## Table of volume per atom and elastic constant C44 for crystals of space group P3m1 that contain sulfur

Calculations with PBEsol in the unnamed plane-wave code yield the volume per atom and elastic constant C44 for 7 crystals of space group P3m1 that contain sulfur. These values make up the table.

```
crystal     volume per atom (Å³)  C44 (GPa)
Zn4Te2SeS                   24.3         22
Zn2CdHgS4                   22.0         20
Cu6TeSeS4                   18.3         14
Cd5HgSe3S3                  26.5         14
MgHg3S4                     24.7         13
Cd4Te2SeS                   30.1         12
Hg4Te2SeS                   30.7         12
```

On the whole, the crystals with the larger volume per atom are those with the lower elastic constant C44. Compare Zn4Te2SeS with Cu6TeSeS4. The volume per atom is 24.3 Å³ for Zn4Te2SeS and 18.3 Å³ for Cu6TeSeS4. The elastic constant C44, however, is 22 GPa for Zn4Te2SeS and 14 GPa for Cu6TeSeS4, so it is higher for Zn4Te2SeS. Zn4Te2SeS and MgHg3S4 match closely in volume per atom, at 24.3 Å³ and 24.7 Å³ respectively. Their elastic constants C44, 22 GPa and 13 GPa, do not.